Reading a table of effective electron mass, maximum zone-centre phonon frequency without LO shift and minimum optical phonon frequency for crystals that contain tin

Each row of the table is one of 14 crystals that contain tin, and the columns give the effective electron mass, maximum zone-centre phonon frequency without LO shift and minimum optical phonon frequency. These values were obtained by calculation with rev-vdW-DF2 in VASP 6.6.1.

```json
[
  {"crystal": "SnPbO3 (P4mm)", "electron mass (mₑ)": 0.256, "max. phonon at Γ, no LO shift (cm⁻¹)": 635, "min. optical phonon at Γ (cm⁻¹)": -60},
  {"crystal": "PtSnSe2S2 (Cm)", "electron mass (mₑ)": 0.356, "max. phonon at Γ, no LO shift (cm⁻¹)": 301, "min. optical phonon at Γ (cm⁻¹)": 82},
  {"crystal": "MgSn3O4 (P4mm)", "electron mass (mₑ)": 0.494, "max. phonon at Γ, no LO shift (cm⁻¹)": 625, "min. optical phonon at Γ (cm⁻¹)": 35},
  {"crystal": "SnSe2 (CdI2 type)", "electron mass (mₑ)": 0.264, "max. phonon at Γ, no LO shift (cm⁻¹)": 234, "min. optical phonon at Γ (cm⁻¹)": 120},
  {"crystal": "Si3SnO6 (R3)", "electron mass (mₑ)": 1.393, "max. phonon at Γ, no LO shift (cm⁻¹)": 665, "min. optical phonon at Γ (cm⁻¹)": 143},
  {"crystal": "GeSnPCl (Pmn2_1)", "electron mass (mₑ)": 0.454, "max. phonon at Γ, no LO shift (cm⁻¹)": 330, "min. optical phonon at Γ (cm⁻¹)": -37},
  {"crystal": "MgSn3O4 (I4mm)", "electron mass (mₑ)": 0.494, "max. phonon at Γ, no LO shift (cm⁻¹)": 562, "min. optical phonon at Γ (cm⁻¹)": 89},
  {"crystal": "SnSeS (P6_3mc)", "electron mass (mₑ)": 0.309, "max. phonon at Γ, no LO shift (cm⁻¹)": 310, "min. optical phonon at Γ (cm⁻¹)": 23},
  {"crystal": "SnS2 (CdI2 type)", "electron mass (mₑ)": 0.392, "max. phonon at Γ, no LO shift (cm⁻¹)": 329, "min. optical phonon at Γ (cm⁻¹)": 196},
  {"crystal": "SnPbCl4 (R-3m)", "electron mass (mₑ)": 0.669, "max. phonon at Γ, no LO shift (cm⁻¹)": 197, "min. optical phonon at Γ (cm⁻¹)": 21},
  {"crystal": "SnS2 (P6_3mc)", "electron mass (mₑ)": 0.364, "max. phonon at Γ, no LO shift (cm⁻¹)": 344, "min. optical phonon at Γ (cm⁻¹)": 29},
  {"crystal": "Mg2CdSnO4 (Pm)", "electron mass (mₑ)": 0.638, "max. phonon at Γ, no LO shift (cm⁻¹)": 600, "min. optical phonon at Γ (cm⁻¹)": 85},
  {"crystal": "CdSn3O4 (P4mm)", "electron mass (mₑ)": 0.954, "max. phonon at Γ, no LO shift (cm⁻¹)": 511, "min. optical phonon at Γ (cm⁻¹)": 20},
  {"crystal": "SiSnC2 (P-6m2)", "electron mass (mₑ)": 0.323, "max. phonon at Γ, no LO shift (cm⁻¹)": 885, "min. optical phonon at Γ (cm⁻¹)": -187}
]
```

Plotting effective electron mass against minimum optical phonon frequency for these crystals would give no clear trend. When you read this table, keep in mind that any phonon frequency listed as negative is really an imaginary frequency. If one appears, the structure is not stable in the form given here. Calculations like these do not tell us whether all of these crystals can actually be made. Some of them exist only on paper.